We calculated the density, effective hole mass and lattice parameter a of 13 crystals of space group Pmm2 that contain arsenic with PBEsol, using GPAW, and list them in the table. Calculations of this kind do not tell us whether all of these crystals can actually be made, and some of them exist only on paper.

\begin{tabular}{lrrr}
\hline
crystal & density (g/cm³) & hole mass (mₑ) & a (Å) \\
\hline
AlGaInAs3 & 4.9 & 0.09 & 4.110 \\
Ga3AlAs4 & 4.8 & 0.11 & 4.025 \\
B4SbAsP2 & 4.7 & 0.26 & 3.356 \\
Al2In4As3P3 & 4.6 & 0.14 & 4.120 \\
Al2Ga2SbAs3 & 4.6 & 0.32 & 4.102 \\
AlInAsP & 4.3 & 0.18 & 4.067 \\
Al5GaAs6 & 3.9 & 0.21 & 4.022 \\
Al3InAs2P2 & 3.7 & 0.25 & 4.007 \\
Al5InAs4P2 & 3.7 & 0.25 & 4.011 \\
Al8As7P & 3.5 & 0.24 & 4.004 \\
Al4SbAsP2 & 3.3 & 0.36 & 4.026 \\
Al3BAs2P2 & 3.3 & 0.29 & 3.729 \\
Al8AsP7 & 2.5 & 0.33 & 3.893 \\
\hline
\end{tabular}

- Among these crystals, AlGaInAs3 has the smallest effective hole mass, 0.09 mₑ, and Al4SbAsP2 the largest, 0.36 mₑ.
- The density and the effective hole mass largely run against each other: a higher density usually comes with a smaller effective hole mass.
- Not every pair fits, however. Compared with Al8As7P, Al2Ga2SbAs3 has the higher density, 4.6 g/cm³ against 3.5 g/cm³, and still its effective hole mass of 0.32 mₑ is larger than the 0.24 mₑ of Al8As7P.
- The comparison of B4SbAsP2 and Al5GaAs6 gives one more exception, because B4SbAsP2 has the higher density (4.7 g/cm³ against 3.9 g/cm³) and still an effective hole mass that is larger, namely 0.26 mₑ for B4SbAsP2 compared with 0.21 mₑ for Al5GaAs6.
- Averaged over the 3 crystals that contain antimony, the effective hole mass comes to 0.31 mₑ. For the remaining crystals the mean is 0.21 mₑ.